## Mean nearest-neighbour distance and degree of spin polarisation near the Fermi level for crystals of space group P4/mmm

Here we look at 10 crystals of space group P4/mmm. For each one, the table gives the mean nearest-neighbour distance and degree of spin polarisation near the Fermi level, calculated with PBEsol using Quantum ESPRESSO.

| crystal | mean nearest-neighbour distance (Å) | degree of spin polarisation (%) |
|---|---|---|
| CdFeO2 | 2.0532 | 64 |
| La2CoGeO6 | 2.0275 | 70 |
| CoPtW6 | 2.7246 | 1 |
| Sc2V2CoCu | 2.6382 | 1 |
| Co6WMo | 2.4998 | 4 |
| BaRu2PbO6 | 2.1366 | 1 |
| Ca2TiVO6 | 2.0487 | 32 |
| Ba2TiVO6 | 2.1223 | 39 |
| Mn2Co5Pt | 2.4209 | 9 |
| Ca2NbFeO6 | 2.0423 | 53 |

The mean nearest-neighbour distance runs from 2.0275 Å for La2CoGeO6 up to 2.7246 Å for CoPtW6. Crystals with a higher degree of spin polarisation near the Fermi level mostly have a smaller mean nearest-neighbour distance. The trend is not followed by Co6WMo and BaRu2PbO6. The degree of spin polarisation near the Fermi level of Co6WMo is higher (4 %, against 1 % for BaRu2PbO6), while the mean nearest-neighbour distance of Co6WMo, at 2.4998 Å, is larger than the 2.1366 Å of BaRu2PbO6.